In what follows, 13 crystals that contain ruthenium are compared by their volume per atom, shear modulus and elastic constant C33, all calculated with PET-OMat-S in UPET.

\begin{tabular}{lrrrr}
\hline
crystal & structure & volume per atom (Å³) & shear modulus (GPa) & C33 (GPa) \\
\hline
NiRhRu & I4mm & 12.95 & 130.6 & 318.3 \\
TiGaRu2 & P4/mmm & 14.18 & 89.2 & 326.9 \\
Fe6RuOsC8 & R3 & 8.93 & 110.5 & 477.2 \\
AlRhRuW & P4mm & 14.26 & 120.5 & 324.2 \\
TiRu2W & P4/mmm & 14.78 & 107.9 & 356.5 \\
AlRu2BiO6 & R3 & 11.62 & 42.7 & 202.4 \\
Cu3Ru & P4/mmm & 12.42 & 53.2 & 190.0 \\
FeCo3Ni3Ru & P-4m2 & 11.36 & 87.3 & 248.2 \\
NiRuSi4 & R-3m & 14.34 & 31.9 & 226.4 \\
RuW3N4 & P3m1 & 11.77 & 68.3 & 610.0 \\
CoIr2Ru2 & R3m & 13.60 & 177.1 & 561.9 \\
LaRu3Pb2 & P6/mmm & 21.36 & 48.3 & 239.8 \\
Al6Co3PtRu2 & P4/mmm & 12.84 & 88.1 & 295.6 \\
\hline
\end{tabular}

Between NiRuSi4 and CoIr2Ru2 lies the full spread in shear modulus, from 31.9 GPa to 177.1 GPa. Crystals with a higher shear modulus mostly have a higher elastic constant C33 as well.

For NiRhRu, the shear modulus of 130.6 GPa exceeds the 68.3 GPa of RuW3N4, yet its elastic constant C33 is lower, 318.3 GPa against 610.0 GPa, contrary to the trend. Among the 3 crystals that contain cobalt, the mean shear modulus is 117.5 GPa, compared with 80.3 GPa for the remaining ones.